The mean nearest-neighbour distance and surface energy given here for 12 films with (110) faces are results of PET-MAD-S 1.6 calculations run in UPET 0.3.1.

```
crystal       crystal structure    film  mean nearest-neighbour distance (Å)  surface energy (J/m²)
ScN(110)              rock salt   8.0 Å                               2.1467                   3.14
Cu(110)                     fcc   5.1 Å                               2.4537                   1.86
TaNbWC3(110)               I4mm   4.4 Å                               2.1706                   1.47
YRh(110)              CsCl type  14.4 Å                               2.8797                   1.41
BeSnAs2(110)              I-42d  15.8 Å                               2.3454                   0.84
ThGe2(110)             I4_1/amd   5.7 Å                               2.6667                   0.78
LiCdAg2(110)             P4/mmm   6.8 Å                               2.7143                   0.75
Li2MgTl(110)            Heusler   4.7 Å                               2.9380                   0.58
Li(110)                     bcc   9.7 Å                               2.9541                   0.49
NaCl(110)             rock salt   7.9 Å                               2.7027                   0.39
Ra(110)                     bcc  17.9 Å                               4.5954                   0.23
PbTe(110)             rock salt   4.6 Å                               3.0340                   0.22
```

Ra(110) has the largest mean nearest-neighbour distance in the set, 4.5954 Å, while ScN(110) has the smallest mean nearest-neighbour distance, 2.1467 Å. Most crystals with a higher surface energy show a smaller mean nearest-neighbour distance. YRh(110) and ThGe2(110) are one exception to this tendency: YRh(110) has the higher surface energy (1.41 J/m² against 0.78 J/m²), yet its mean nearest-neighbour distance is larger (2.8797 Å against 2.6667 Å).